For 18 crystals that contain indium, the Young's modulus and minimum optical phonon frequency were calculated with PET-OMAD-S using UPET 0.3.1, and the results are collected in the table below.

\begin{tabular}{lrrr}
\hline
crystal & structure & Young's modulus (GPa) & min. optical phonon at Γ (cm⁻¹) \\
\hline
Cs2InAgI6 & P4/mmm & 24 & -28 \\
AgInTe2 & R3m & 29 & 25 \\
GaIn4Sb5 & R3m & 54 & 26 \\
AlGa4In3As8 & Pm & 77 & 33 \\
InCdSbS & R3m & 50 & 39 \\
AlGa2In3As6 & Cm & 75 & 40 \\
Zn3In2 & R-3m & 37 & 43 \\
In3BSb4 & P-43m & 59 & 44 \\
Y2InPdPb4 & P4/mmm & 45 & 44 \\
In6AsP5 & Pm & 79 & 45 \\
GaInS2 & Pmn2\_1 & 55 & 47 \\
InPt2As & Pmn2\_1 & 99 & 51 \\
CsInS2 & R-3m & 54 & 55 \\
LuYIn6 & P4/mmm & 66 & 65 \\
AlGa2In3P6 & C222 & 89 & 68 \\
Ga2InP3 & Imm2 & 96 & 71 \\
YInCu2 & Heusler & 97 & 108 \\
ScAlInN3 & P3m1 & 302 & 133 \\
\hline
\end{tabular}

The Young's modulus and the minimum optical phonon frequency tend to increase together: crystals with a higher Young's modulus mostly show a higher minimum optical phonon frequency. Compared with CsInS2, AlGa4In3As8 has the higher Young's modulus (77 GPa against 54 GPa) and nevertheless the lower minimum optical phonon frequency (33 cm⁻¹ against 55 cm⁻¹), contrary to the tendency. In the table of phonon frequencies, negative values denote imaginary frequencies. Their presence indicates that the structure is not stable in this form.